# Worked example with crystals of space group C222_1: mean nearest-neighbour distance, density and band gap

Here we look at 9 crystals of space group C222_1. For each one, the table gives the mean nearest-neighbour distance, density and band gap as calculated with PBE using VASP.

```
crystal,mean nearest-neighbour distance (Å),density (g/cm³),band gap (eV)
AlPO4,1.5725,2.1,5.5
Al3As2P,2.4231,3.2,1.5
GaIn2As3,2.5633,5.3,0.0
TiTaSiC3,1.9666,6.4,0.0
AlGa2In2N5,2.0064,5.9,0.7
GaPO4,1.5954,3.0,4.4
AlGa2AsPN,2.1374,4.5,0.7
TiO2,1.8194,1.8,3.3
GaIn2Sb3,2.7619,5.4,0.0
```

Among these crystals, TiTaSiC3 has the highest density (6.4 g/cm³). The lowest value, 1.8 g/cm³, is found for TiO2. One trend stands out: when the band gap is larger, the density is in most cases lower. Not every pair follows it. Compare AlGa2In2N5 and GaIn2As3: the band gap of AlGa2In2N5 is 0.7 eV, that of GaIn2As3 is 0.0 eV, but for the density we find 5.9 g/cm³ for AlGa2In2N5 and 5.3 g/cm³ for GaIn2As3, so the density of AlGa2In2N5 is higher. Of the crystals listed, 3 contain oxygen. Their mean density is 2.3 g/cm³, while the others have a mean of 5.1 g/cm³.

One caution: a calculation like this cannot show that all of these crystals can be made, and some of them exist only on paper.